Density, density of states near the Fermi level and lattice parameter a of crystals of space group P4/mmm that contain platinum

The table below lists the density, density of states near the Fermi level and lattice parameter a of 7 crystals of space group P4/mmm that contain platinum, calculated with PBE+rVV10L in VASP. The mean atomic mass follows from the formula, so it is not a calculated result.

```
crystal	density (g/cm³)	mean atomic mass (u)	DOS within 0.2 eV of the Fermi level (states/eV per atom)	a (Å)
Co6NiPt	11.033	75.9	1.13	3.590
Fe6NiPt	9.983	73.6	0.92	3.992
Mn2FePt	11.677	90.2	0.88	2.832
NiPtMo6	11.546	103.7	0.85	3.921
Ta3Pt5W2	19.629	188.6	0.71	2.785
FePt	15.048	125.5	0.66	2.716
NiCu6Pt	10.835	79.4	0.49	3.666
```

At 3.992 Å, the lattice parameter a of Fe6NiPt is the largest listed here. The smallest value, 2.716 Å, is that of FePt. The lattice parameter a and the density tend to move in opposite directions: a larger lattice parameter a usually comes with a lower density. Not every pair follows the pattern. For NiPtMo6 and Co6NiPt, the lattice parameters a are 3.921 Å and 3.590 Å, so NiPtMo6 has the larger lattice parameter a, yet the densities are 11.546 g/cm³ and 11.033 g/cm³, and the density of NiPtMo6 is the higher one. A similar lattice parameter a does not mean a similar density here: Mn2FePt and Ta3Pt5W2 have lattice parameters a of 2.832 Å and 2.785 Å, but densities of 11.677 g/cm³ and 19.629 g/cm³. Among the 4 crystals that contain nickel, the lattice parameter a averages 3.792 Å, while the others average 2.778 Å.